**Crystals of two elements and their calculated Sommerfeld coefficient, quasiparticle mass enhancement and maximum instantaneous d-shell moment**

PBEsol+DMFT calculations with w2dynamics were performed for 14 crystals of two elements, and the resulting Sommerfeld coefficient, quasiparticle mass enhancement and maximum instantaneous d-shell moment are given in the table. The crystal structures were not relaxed in these calculations but taken from a prior relaxation with PBEsol. DMFT describes the paramagnet at 600 K. Unlike the other quantities, the mean atomic mass is fixed by the chemical formula and requires no calculation.

```
crystal    structure  Sommerfeld coefficient γ (mJ/(K²·mol of atoms))  mean atomic mass (u)  mass enhancement  max. instantaneous moment of a d shell (μB)
VPt4            I4/m                                            3.499                   166               1.1                                        1.908
HfFe2    cubic Laves                                            9.274                    97               1.9                                        1.934
VPd3          I4/mmm                                            3.561                    93               1.7                                        2.151
CoRh            Amm2                                            9.955                    81               1.9                                        1.683
TiPd            Pmma                                            3.553                    77               1.3                                        1.675
Co5Pd3          Amm2                                           29.798                    77               3.4                                        1.817
Ga6Mo          Fm-3m                                            2.370                    73               1.1                                        1.791
NiSe       rock salt                                            2.364                    69               1.6                                        1.048
Ni3Ge     Cu3Au type                                            1.946                    62               1.6                                        1.004
Co4Ni           Immm                                           13.425                    59               2.2                                        1.615
CoNi         WC type                                           18.846                    59               2.3                                        1.647
MoN        rock salt                                            2.460                    55               1.2                                        1.711
Ti8Cr         I4/mmm                                            5.729                    48               1.3                                        1.993
Mn3B4           Immm                                            9.058                    30               3.0                                        2.181
```

The largest maximum instantaneous d-shell moment is found for Mn3B4 (2.181 μB), the smallest for Ni3Ge (1.004 μB). A clear connection between Sommerfeld coefficient and maximum instantaneous d-shell moment cannot be established from these data. A close match in Sommerfeld coefficient between Ga6Mo (2.370 mJ/(K²·mol of atoms)) and NiSe (2.364 mJ/(K²·mol of atoms)) is not reflected in the maximum instantaneous d-shell moment, which amounts to 1.791 μB and 1.048 μB, respectively. When the crystals are divided according to whether they contain nickel, mean maximum instantaneous d-shell moments of 1.329 μB (for the 4 that do) and 1.884 μB (for the others) are obtained.